Electron affinity, ionisation energy and band gap of films that contain silicon

This table covers 9 films that contain silicon. It shows electron affinity, ionisation energy and band gap. Each value is an HSE06@PBE result from GPAW 26.7.0. Each crystal structure was first relaxed with PBE, then used in these calculations.

| crystal | crystal structure | film | electron affinity (eV) | ionisation energy (eV) | band gap (eV) |
|---|---|---|---|---|---|
| SnSiO4(100) | P-42_1m | 4.5 Å | 5.0 | 9.304 | 4.3 |
| ZrSiO4(001) | I4_1/a | 8.0 Å | 2.6 | 8.679 | 6.1 |
| SiO2(001) | P4_2/mnm | 4.0 Å | 4.6 | 8.421 | 3.8 |
| SiS2(110) | – | 10 Å, S at the surface | 3.9 | 7.517 | 3.6 |
| Si5Se2S8(110) | – | 10 Å, Se at the surface | 3.9 | 7.017 | 3.1 |
| Mg3Si3S2O7(001) | – | 7 Å, S at the surface | 3.9 | 6.756 | 2.9 |
| SiC(10-10) | wurtzite | 16.1 Å, H-capped | 2.0 | 5.493 | 3.5 |
| SiSn(10-10) | wurtzite | 11.1 Å, H-capped | 3.4 | 4.796 | 1.4 |
| HfSiC2(11-20) | R3m | 9.9 Å | 2.6 | 4.135 | 1.5 |

ZrSiO4(001) has the largest band gap in the table, at 6.1 eV. SiSn(10-10) has the smallest band gap, at 1.4 eV. In most cases, the ionisation energy is higher when the band gap is larger. This is a tendency, not a law. ZrSiO4(001) goes against this. Its band gap is larger than that of SnSiO4(100), 6.1 eV against 4.3 eV. Yet its ionisation energy is lower: 8.679 eV against 9.304 eV. Group the crystals by whether they contain oxygen. There are 4 that do, with a mean band gap of 4.3 eV. The others have a mean of 2.6 eV.